Overview of defect formation energy and maximum shift of a host atom in point defects in crystals that contain aluminium

All 10 point defects in crystals that contain aluminium in the table were calculated in MACE 0.3.16 with MACE-MPA-0+D3(BJ), and the defect formation energy and maximum shift of a host atom given are the resulting values.

```
crystal      crystal structure                                             defect  defect formation energy (eV)  max. shift of a host atom (Å)
GaAlP2                    P3m1                   P interstitial, cell of 37 atoms                         2.485                           1.20
AlGaS3                     R3c                        S vacancy, cell of 39 atoms                         2.598                           0.94
AlPS4                     P222          P vacancy (site 1 of 2), cell of 23 atoms                         3.581                           0.72
Al3Ga2InN6                  Pm   N-on-Al antisite (site 3 of 3), cell of 24 atoms                         9.016                           0.29
Al3Ga2InAs6                 Pm                  Cu interstitial, cell of 25 atoms                         1.216                           0.27
ScAlIn2O6                P-6m2         O vacancy (next to 3 Al), cell of 39 atoms                         5.985                           0.20
AlAs               zinc blende                  Al interstitial, cell of 33 atoms                         1.821                           0.19
Al5SbAs3P                   Cm                  Al interstitial, cell of 31 atoms                         1.654                           0.19
Al3Ga3SbAs5               P3m1                  Al interstitial, cell of 37 atoms                         1.681                           0.13
Al3GaO6                     R3  Ga-on-Al antisite (site 2 of 3), cell of 40 atoms                         3.061                           0.07
```

In this set, the Cu interstitial in Al3Ga2InAs6 has the lowest defect formation energy, at 1.216 eV, and the N-on-Al antisite in Al3Ga2InN6 the highest defect formation energy, at 9.016 eV. Set against each other, the defect formation energy and the maximum shift of a host atom of these crystals show no clear connection. Of the crystals in the table, 3 contain indium. Their mean defect formation energy is 5.406 eV, while that of the others is 2.412 eV. The defects carry no charge, and atoms are exchanged with the pure elements when computing their energies.